We calculated the Poisson's ratio, effective electron mass and refractive index of 14 crystals of space group Pm-3m with PBE. The calculations were run in Quantum ESPRESSO. The results are in the table.

```
crystal  Poisson's ratio  electron mass (mₑ)  long-wavelength refractive index
CdPb3F8            0.365                 1.6                              1.80
K3TlCl4            0.287                 0.5                              1.67
Na4H3I             0.229                 0.5                              1.80
Rb8Se3S            0.292                 0.3                              1.82
Na4HCl3            0.241                 0.6                              1.61
Li8SeO3            0.284                 0.6                              1.86
Na3LiH4            0.163                 0.6                              1.81
Na4H3Cl            0.210                 0.5                              1.71
K4H3Br             0.229                 0.6                              1.63
Li4H3Cl            0.166                 0.5                              1.90
CsNa3F4            0.280                 0.5                              1.43
BaSr3F8            0.296                 0.5                              1.50
K4IF3              0.257                 0.5                              1.46
Na4Br3F            0.254                 0.4                              1.61
```

The Poisson's ratio does not tell us much about the refractive index in this table. There is no clear pattern. 6 crystals in the table contain hydrogen. Their mean Poisson's ratio is 0.206. The other crystals have a mean Poisson's ratio of 0.289. The highest Poisson's ratio belongs to CdPb3F8, with 0.365. The lowest Poisson's ratio belongs to Na3LiH4, with 0.163. The Poisson's ratio of Li8SeO3 (0.284) is close to that of CsNa3F4 (0.280). The refractive index is not close, though. It is 1.86 for Li8SeO3 and 1.43 for CsNa3F4.